The table collects PBEsol results from SIESTA for the effective hole mass and band gap of 15 crystals that contain aluminium.

```
crystal    structure  hole mass (mₑ)  band gap (eV)
AlGa3Sb4        Pmm2           0.078          0.387
AlGaAsP         Pmm2           0.222          1.181
AlGa5P6         P3m1           0.231          1.481
Al2InAsP2      I-4m2           0.249          1.440
AlGaBP3         Imm2           0.284          0.640
YAl4N5          Immm           0.444          1.403
Sc3AlInN5         Cm           0.486          1.180
ScAl5N6         C2/m           0.562          2.490
Al6P5N          C222           0.660          1.024
Al7InN8         P3m1           0.780          1.549
LaYAl2O6       Fm-3m           0.781          3.052
Al7InN8           Cm           0.916          2.792
YAlO3           Imma           0.953          4.292
LaYAl2O6       I-42m           1.051          3.607
Al2S3             Cc           1.398          2.783
```

With 1.398 mₑ, Al2S3 tops the table in effective hole mass, and AlGa3Sb4 comes last with 0.078 mₑ. In most cases, the crystal with the larger band gap also has the larger effective hole mass. AlGa5P6 departs from this trend: its band gap is larger than that of Al6P5N (1.481 eV against 1.024 eV), yet its effective hole mass is smaller (0.231 mₑ against 0.660 mₑ). The mean effective hole mass is 0.204 mₑ among the 4 crystals that contain gallium and 0.753 mₑ among the others.

Band gaps calculated with PBEsol are usually smaller than measured ones.